**Mean nearest-neighbour distance and surface energy of films that contain tin**

This data set lists the mean nearest-neighbour distance and surface energy of 9 films that contain tin, all calculated with rigid-ion Morse in LAMMPS.

| crystal | crystal structure | film | mean nearest-neighbour distance (Å) | surface energy (J/m²) |
|---|---|---|---|---|
| Ba2SnO4(001) | I4/mmm | 13.2 Å | 2.269 | 0.62 |
| CaSnO3(0001) | R-3 | 5.1 Å | 2.085 | 0.96 |
| ZnSnO3(001) | C2/m | 5.8 Å | 1.954 | 1.07 |
| SnO2(001) | Fd-3m | 4.5 Å | 1.992 | 1.29 |
| SnSiO4(100) | P-42_1m | 9.1 Å | 1.728 | 1.50 |
| TiSnO4(010) | Cmmm | 13.4 Å | 1.948 | 1.80 |
| MgSnO3(11-20) | R-3 | 10.5 Å | 1.993 | 1.93 |
| ZnSn2O5(001) | Cmcm | 10.4 Å | 1.953 | 1.99 |
| GeSnO4(100) | P-42_1m | 9.3 Å | 1.845 | 2.04 |

Looking at the surface energy and the mean nearest-neighbour distance side by side, one tends to fall as the other rises. ZnSn2O5(001) and SnSiO4(100) go against this tendency. The surface energy of ZnSn2O5(001) (1.99 J/m²) is higher than that of SnSiO4(100) (1.50 J/m²), yet its mean nearest-neighbour distance (1.953 Å) is larger than the mean nearest-neighbour distance of SnSiO4(100) (1.728 Å). Another case is MgSnO3(11-20), whose surface energy of 1.93 J/m² is higher than the 1.07 J/m² of ZnSnO3(001), while its mean nearest-neighbour distance, 1.993 Å, is larger than the 1.954 Å of ZnSnO3(001). Of all crystals in the table, Ba2SnO4(001) has the largest mean nearest-neighbour distance (2.269 Å) and SnSiO4(100) the smallest (1.728 Å).